# Computed minimum optical phonon frequency and density for a set of crystals that contain beryllium

For 10 crystals that contain beryllium, we report the minimum optical phonon frequency and density as obtained from calculations with PET-OMAD-S+D3(BJ), run in UPET. The column with the mean atomic mass is taken from the formula of each crystal rather than from the calculations.

| crystal | structure | mean atomic mass (u) | min. optical phonon at Γ (cm⁻¹) | density (g/cm³) |
|---|---|---|---|---|
| BeSnAs2 | I-42d | 69.4 | 69.50 | 5.44 |
| MgBeHgS3 | P3m1 | 55.0 | 35.86 | 4.61 |
| Zn2BeSeS2 | I-4m2 | 47.1 | 68.49 | 4.38 |
| Be2TeS | P-4m2 | 44.4 | 145.73 | 4.25 |
| ZnBeS2 | Pmc2_1 | 34.6 | 76.43 | 3.57 |
| Be2SeS | I-42d | 32.3 | 153.54 | 3.57 |
| Be2GaN2Cl | P-6m2 | 25.2 | −178.05 | 4.34 |
| BeF2 | Ibam | 15.7 | 100.40 | 2.35 |
| BeO | P4_2/mnm | 12.5 | 151.61 | 2.96 |
| BeO | wurtzite | 12.5 | 301.08 | 3.07 |

- A higher minimum optical phonon frequency mostly goes together with a lower density in this set, with some exceptions.
- One departure from this trend is BeSnAs2: its minimum optical phonon frequency of 69.50 cm⁻¹ is higher than that of Be2GaN2Cl (−178.05 cm⁻¹), yet its density, 5.44 g/cm³, is higher than the 4.34 g/cm³ of Be2GaN2Cl.
- The minimum optical phonon frequency is highest for BeO (wurtzite), with 301.08 cm⁻¹, and lowest for Be2GaN2Cl, with −178.05 cm⁻¹.

Readers of the phonon tables should take any negative frequency to mean an imaginary frequency, and a structure that shows one is not stable in the form in which it was computed. These results do not establish that all of the crystals can be made. Some of them exist only on paper.